# Crystals that contain copper: density of states near the Fermi level, density and volume per atom

The table lists the density of states near the Fermi level, density and volume per atom of 9 crystals that contain copper, calculated with PBEsol in VASP. Mean atomic masses are taken from the formula and were not calculated.

```
crystal    structure  mean atomic mass (u)  DOS within 0.2 eV of the Fermi level (states/eV per atom)  density (g/cm³)  volume per atom (Å³)
V7Cu          I4/mmm                  52.5                                                      1.194              6.8                12.781
CuW             R-3m                 123.7                                                      0.615             14.7                13.955
Ni2CuSn         Pmm2                  74.9                                                      0.569              9.7                12.809
Al2NiCu2         R3m                  47.9                                                      0.476              6.3                12.545
Al2NiCuPt       P3m1                  74.3                                                      0.439              8.6                14.284
AlCu3Ag4        Pmm2                  81.1                                                      0.291              9.3                14.521
Cu4AgS4        P-3m1                  54.5                                                      0.245              5.5                16.360
CuAgAuSn       F-43m                 121.8                                                      0.227             11.8                17.078
GaCuSe2         P3m1                  72.8                                                      0.177              5.5                21.792
```

Crystals with a higher density of states near the Fermi level mostly have a smaller volume per atom. Compare CuW and Al2NiCu2: the density of states near the Fermi level is 0.615 states/eV per atom against 0.476 states/eV per atom, the volume per atom 13.955 Å³ against 12.545 Å³, so CuW combines a higher density of states near the Fermi level with a volume per atom that is larger. Mean volume per atom: 13.213 Å³ for the 3 crystals that contain nickel, 16.081 Å³ for the rest.